This table contains 9 crystals of three elements. Their Poisson's ratio and longitudinal speed of sound were computed with SevenNet-0 in SevenNet 0.13.0.

| crystal | structure | Poisson's ratio | longitudinal speed of sound (km/s) |
|---|---|---|---|
| HgCdSe2 | P3m1 | 0.386 | 2.97 |
| MnRuSn4 | I422 | 0.411 | 3.24 |
| Ga3InSb4 | Pm-3m | 0.319 | 3.32 |
| Ta2SO4 | C2/m | 0.348 | 5.70 |
| Zr2GeO6 | C222 | 0.404 | 5.91 |
| ZrHfN2 | C2 | 0.340 | 6.21 |
| ZrHfN2 | P-6m2 | 0.320 | 6.21 |
| YCrO3 | R3c | 0.295 | 6.40 |
| HfGeO4 | Cmmm | 0.281 | 6.69 |

The highest longitudinal speed of sound in the table is found for HfGeO4 (6.69 km/s), the lowest for HgCdSe2 (2.97 km/s). A general tendency is observed for the Poisson's ratio to fall as the longitudinal speed of sound rises. An exception is formed by Zr2GeO6 and Ga3InSb4: Zr2GeO6 has the higher longitudinal speed of sound (5.91 km/s against 3.32 km/s), yet its Poisson's ratio is higher (0.404 against 0.319). Crystals that contain oxygen, 4 in number, average 6.18 km/s in longitudinal speed of sound, while the remaining crystals average 4.39 km/s.